Progress table: band gaps of crystals of space group R-3

The table below lists the band gaps I have calculated so far for 8 crystals of space group R-3, using SCAN in VASP 6.6.1. For the structures I used geometries previously relaxed with PBE. The mean atomic mass column is taken from the formulas and not from any of the runs.

\begin{tabular}{lrr}
\hline
crystal & mean atomic mass (u) & band gap (eV) \\
\hline
ZnSiCl6 & 38.27 & 2.7 \\
La3LuO6 & 68.77 & 4.3 \\
LiTaO3 & 47.18 & 4.8 \\
Li2TaNbO6 & 38.37 & 3.2 \\
Si5P6O25 & 20.17 & 6.3 \\
Li2NbBiO6 & 41.18 & 1.5 \\
ZnSnO3 & 46.42 & 1.8 \\
ZrMoH2O6 & 28.52 & 1.8 \\
\hline
\end{tabular}

The band gap ranges from 1.5 eV for Li2NbBiO6 to 6.3 eV for Si5P6O25. I looked for a trend between band gap and mean atomic mass but found none that is clear in these data.